This table records the band gaps calculated for 12 crystals of the CdI2 type. GPAW 26.7.0 was used with HSE06@PBE throughout. The calculations used structures previously relaxed with PBE+D3(BJ). The mean atomic mass in the table was not a result of the calculations but followed from the formula.

```json
[
  {"crystal": "PtO2", "band gap (eV)": 2.8, "mean atomic mass (u)": 76},
  {"crystal": "MgBr2", "band gap (eV)": 5.6, "mean atomic mass (u)": 61},
  {"crystal": "BaCl2", "band gap (eV)": 6.3, "mean atomic mass (u)": 69},
  {"crystal": "MgCl2", "band gap (eV)": 6.9, "mean atomic mass (u)": 32},
  {"crystal": "BeCl2", "band gap (eV)": 7.2, "mean atomic mass (u)": 27},
  {"crystal": "MgF2", "band gap (eV)": 9.0, "mean atomic mass (u)": 21},
  {"crystal": "HfS2", "band gap (eV)": 1.7, "mean atomic mass (u)": 81},
  {"crystal": "MgI2", "band gap (eV)": 4.4, "mean atomic mass (u)": 93},
  {"crystal": "BaI2", "band gap (eV)": 4.3, "mean atomic mass (u)": 130},
  {"crystal": "CaCl2", "band gap (eV)": 6.9, "mean atomic mass (u)": 37},
  {"crystal": "CdCl2", "band gap (eV)": 4.8, "mean atomic mass (u)": 61},
  {"crystal": "SiS2", "band gap (eV)": 2.2, "mean atomic mass (u)": 31}
]
```

Of the crystals in the table, MgF2 had the largest band gap, at 9.0 eV, and HfS2 the smallest, at 1.7 eV. Crystals with a larger band gap mostly had a lower mean atomic mass. One counterexample was BaCl2, whose band gap of 6.3 eV was larger than that of SiS2, at 2.2 eV. Its mean atomic mass, 69 u, was nevertheless higher than the 31 u found for SiS2. Of the crystals in the table, 5 contain chlorine. Their band gap averaged 6.4 eV, whereas the others averaged 4.3 eV.